## Bulk modulus, transverse speed of sound and lattice parameter a of crystals of space group Pmmm that contain palladium

LAMMPS 22 Jul 2025 calculations at the EAM level were carried out for 10 crystals of space group Pmmm that contain palladium, and the resulting bulk modulus, transverse speed of sound and lattice parameter a are tabulated below.

| crystal | bulk modulus (GPa) | transverse speed of sound (km/s) | a (Å) |
|---|---|---|---|
| Co3Pd | 176.40 | 2.40 | 2.6125 |
| FeCoPd2 | 185.89 | 2.40 | 2.6763 |
| CoNiPd2 | 173.71 | 2.32 | 2.6773 |
| FeCo2Pd | 167.29 | 2.28 | 2.6076 |
| FePd3 | 194.79 | 2.23 | 2.7130 |
| Fe2CoPd | 154.70 | 2.17 | 2.6327 |
| FeCoPdPt | 209.22 | 2.12 | 3.6091 |
| CuPd3 | 179.09 | 2.08 | 2.7247 |
| CoCuPdPt | 198.53 | 2.05 | 3.6059 |
| Ni2PdPt | 196.77 | 2.03 | 2.6608 |

Where the lattice parameter a is larger, the bulk modulus is, as a rule, higher too. Against this trend, the bulk modulus of CuPd3 (179.09 GPa) is lower than that of Ni2PdPt (196.77 GPa), even though the lattice parameter a of CuPd3 (2.7247 Å) is larger than that of Ni2PdPt (2.6608 Å). Averaged over the 3 crystals that contain platinum, the lattice parameter a is 3.2919 Å. For the other crystals the average is 2.6634 Å. The largest lattice parameter a in the table is found for FeCoPdPt (3.6091 Å), the smallest for FeCo2Pd (2.6076 Å).